This section turns to 8 crystals of space group F-43m, whose band gaps were computed with PBE0@PBE as implemented in GPAW 26.7.0 and are listed in the table that follows. The geometries were not relaxed anew here, but taken from an earlier relaxation with PBE. The column of mean atomic masses stands apart from the rest, as these values follow from the formula rather than from the calculations.

| crystal | band gap (eV) | mean atomic mass (u) |
|---|---|---|
| GaAlAs2 | 1.979 | 61.64 |
| HfMoPbO6 | 3.738 | 64.18 |
| BaCaYBiO6 | 4.376 | 57.13 |
| CsKSnCl6 | 4.628 | 55.94 |
| KLaMgWO6 | 5.354 | 48.21 |
| ZnAl4CdO8 | 5.490 | 29.55 |
| RbClO4 | 7.793 | 30.82 |
| SiCO4 | 8.345 | 17.35 |

Broadly speaking, the mean atomic mass falls as the band gap rises in this set, so that crystals with a larger band gap mostly show a lower mean atomic mass. The comparison between HfMoPbO6 and GaAlAs2 does not fit this picture. The band gap of HfMoPbO6 is 3.738 eV, larger than the 1.979 eV of GaAlAs2, but the mean atomic mass of HfMoPbO6 is higher, at 64.18 u compared with 61.64 u. Of all the crystals listed, SiCO4 shows the largest band gap (8.345 eV), while the smallest band gap belongs to GaAlAs2 (1.979 eV).